# Calculated maximum shift of a host atom, defect formation energy and outward shift of the neighbours of point defects in crystals that contain niobium

The table lists maximum shift of a host atom, defect formation energy and outward shift of the neighbours for 12 point defects in crystals that contain niobium, all calculated with MACE-MPA-0 in MACE 0.3.16.

<table>
<tr><th>crystal</th><th>crystal structure</th><th>defect</th><th>max. shift of a host atom (Å)</th><th>defect formation energy (eV)</th><th>mean outward shift of neighbours (Å)</th></tr>
<tr><td>TaNbW2C4</td><td>P3m1</td><td>Nb-on-Ta antisite, cell of 32 atoms</td><td>0.04</td><td>0.23</td><td>0.02</td></tr>
<tr><td>NbSi2</td><td>P6_422</td><td>Nb-on-Si antisite, cell of 27 atoms</td><td>0.09</td><td>3.43</td><td>0.01</td></tr>
<tr><td>TiNbCN</td><td>R3m</td><td>N vacancy, cell of 27 atoms</td><td>0.10</td><td>1.96</td><td>0.07</td></tr>
<tr><td>Ta2NbN3</td><td>R32</td><td>Ta vacancy, cell of 23 atoms</td><td>0.11</td><td>2.21</td><td>0.08</td></tr>
<tr><td>YNbO4</td><td>P2/c</td><td>O vacancy (4-fold site), cell of 23 atoms</td><td>0.11</td><td>5.50</td><td>0.09</td></tr>
<tr><td>TaNb2N3</td><td>P-6m2</td><td>Nb vacancy, cell of 23 atoms</td><td>0.12</td><td>2.51</td><td>0.06</td></tr>
<tr><td>K3Ta2NbO9</td><td>P4/mmm</td><td>O vacancy (site 2 of 4), cell of 29 atoms</td><td>0.18</td><td>4.88</td><td>0.18</td></tr>
<tr><td>Nb3Te4</td><td>P6_3/m</td><td>Te-on-Nb antisite, cell of 28 atoms</td><td>0.28</td><td>3.16</td><td>0.13</td></tr>
<tr><td>Ti3NbO8</td><td>P2/m</td><td>O vacancy (site 2 of 4), cell of 23 atoms</td><td>0.35</td><td>5.06</td><td>0.24</td></tr>
<tr><td>LiNbO3</td><td>R3c</td><td>Li-on-Nb antisite, cell of 40 atoms</td><td>0.44</td><td>10.83</td><td>0.35</td></tr>
<tr><td>NbInSi2O8</td><td>I-4m2</td><td>O vacancy (3-fold site), cell of 35 atoms</td><td>0.71</td><td>4.81</td><td>-0.16</td></tr>
<tr><td>KNbO3</td><td>Amm2</td><td>Nb vacancy, −1% biaxial strain in the (100) plane, cell of 29 atoms</td><td>1.61</td><td>12.54</td><td>-0.26</td></tr>
</table>

A tendency is clear: where the defect formation energy is higher, the maximum shift of a host atom is mostly larger too. The O vacancy in YNbO4 runs against this: its defect formation energy is higher than that of the Te-on-Nb antisite in Nb3Te4 (5.50 eV against 3.16 eV), yet its maximum shift of a host atom, 0.11 Å, is smaller than the 0.28 Å of the Te-on-Nb antisite in Nb3Te4. Likewise, the Nb-on-Si antisite in NbSi2 has a higher defect formation energy than the Ta vacancy in Ta2NbN3 (3.43 eV vs. 2.21 eV), and still the maximum shift of a host atom of the Nb-on-Si antisite in NbSi2, 0.09 Å, is smaller than that of the Ta vacancy in Ta2NbN3, 0.11 Å. The 6 crystals that contain oxygen have a mean maximum shift of a host atom of 0.57 Å, the others one of 0.12 Å. With 1.61 Å, the Nb vacancy in KNbO3 has the largest maximum shift of a host atom in the table, while the Nb-on-Ta antisite in TaNbW2C4 has the smallest, 0.04 Å. Defect energies are given for neutral defects, with atoms exchanged with the pure elements.